**Crystals of four elements and their calculated elastic constant C11, elastic constant C44 and Young's modulus**

The table below lists the elastic constant C11, elastic constant C44 and Young's modulus of 13 crystals of four elements, as calculated with MACE-MPA-0+D3(BJ) in MACE.

```
crystal     structure  C11 (GPa)  C44 (GPa)  Young's modulus (GPa)
Y2Sc2InN5        I4mm      372.1        130                 310.75
KLaHf2O6       P4/mmm      325.5         78                 235.80
Lu2ScGaO6       P-6m2      260.8         98                 195.43
Ba2ZrPdO6       Fm-3m      255.1         64                 184.32
ScBiSeO2         I4mm      164.1          1                  52.82
Ba2TaGaN4        P4mm      161.7         34                 107.24
Zr2TiSe3S3       P3m1      130.2          8                  58.50
LaTaSn2O6         R-3      120.9         40                  44.55
SrTi2B2O7         R32       92.8          8                  37.04
AlGaIn2Se6      P-6m2       89.2         26                  42.88
Cu2HgSiTe4      I-42m       69.2         25                  50.32
GaTlSeS          P3m1       66.6          9                  39.46
ZnCd4TeSe4        R3m       64.7         10                  33.78
```

Looking at the Young's modulus column, Y2Sc2InN5 stands at the top with 310.75 GPa, whereas ZnCd4TeSe4, at 33.78 GPa, has the lowest Young's modulus of the table. Comparing the columns shows that a higher Young's modulus mostly accompanies a higher elastic constant C11, even if the pattern has exceptions. Not every pair fits the tendency. The elastic constant C11 of SrTi2B2O7 (92.8 GPa) is higher than that of Cu2HgSiTe4 (69.2 GPa), but the Young's modulus of SrTi2B2O7, 37.04 GPa, is lower than the 50.32 GPa found for Cu2HgSiTe4. Averaged over the 3 crystals that contain scandium, the Young's modulus is 186.33 GPa. For the rest of the table the mean is 83.39 GPa.